Crystals that contain tantalum: calculated mean nearest-neighbour distance and density

For 17 crystals that contain tantalum, the mean nearest-neighbour distance and density were calculated with PET-OMat-S using UPET and are given below.

<table>
<tr><th>crystal</th><th>structure</th><th>mean nearest-neighbour distance (Å)</th><th>density (g/cm³)</th></tr>
<tr><td>Ta2CdMo</td><td>Heusler</td><td>2.8588</td><td>13.16</td></tr>
<tr><td>TiTa4Mo</td><td>C2/m</td><td>2.7651</td><td>13.62</td></tr>
<tr><td>TaVW2</td><td>P2/m</td><td>2.7104</td><td>15.57</td></tr>
<tr><td>TiTaNb2Ru4</td><td>Amm2</td><td>2.6786</td><td>10.81</td></tr>
<tr><td>TaCu</td><td>P4/nmm</td><td>2.6603</td><td>13.23</td></tr>
<tr><td>Ta3NbGe4</td><td>Pmmm</td><td>2.6286</td><td>10.50</td></tr>
<tr><td>TaAl5Pt2</td><td>I4/mmm</td><td>2.6049</td><td>9.36</td></tr>
<tr><td>ZrTi2TaSi4</td><td>Pm</td><td>2.5186</td><td>6.36</td></tr>
<tr><td>TaCo2Si2</td><td>I4/mmm</td><td>2.3349</td><td>9.24</td></tr>
<tr><td>Ta4Nb4PC7</td><td>Imm2</td><td>2.2805</td><td>10.22</td></tr>
<tr><td>Zr3TaN4</td><td>R-3m</td><td>2.2598</td><td>9.02</td></tr>
<tr><td>TaNb3CN3</td><td>Pmm2</td><td>2.1964</td><td>9.58</td></tr>
<tr><td>CsLaTaFeO6</td><td>F-43m</td><td>2.1897</td><td>7.42</td></tr>
<tr><td>NaTaO3</td><td>R3c</td><td>2.0644</td><td>6.84</td></tr>
<tr><td>Y2TaNbO8</td><td>Immm</td><td>2.0388</td><td>5.90</td></tr>
<tr><td>TaNO</td><td>P2_1/c</td><td>2.0386</td><td>10.74</td></tr>
<tr><td>TaVSb2O10</td><td>Amm2</td><td>1.8576</td><td>4.59</td></tr>
</table>

In this set, TaVSb2O10 has the lowest density, 4.59 g/cm³, and TaVW2 the highest, 15.57 g/cm³. In general, the mean nearest-neighbour distance is larger where the density is higher. The tendency fails for TaNO and ZrTi2TaSi4. Although TaNO has the higher density, 10.74 g/cm³ against 6.36 g/cm³, its mean nearest-neighbour distance of 2.0386 Å is smaller than the 2.5186 Å of ZrTi2TaSi4.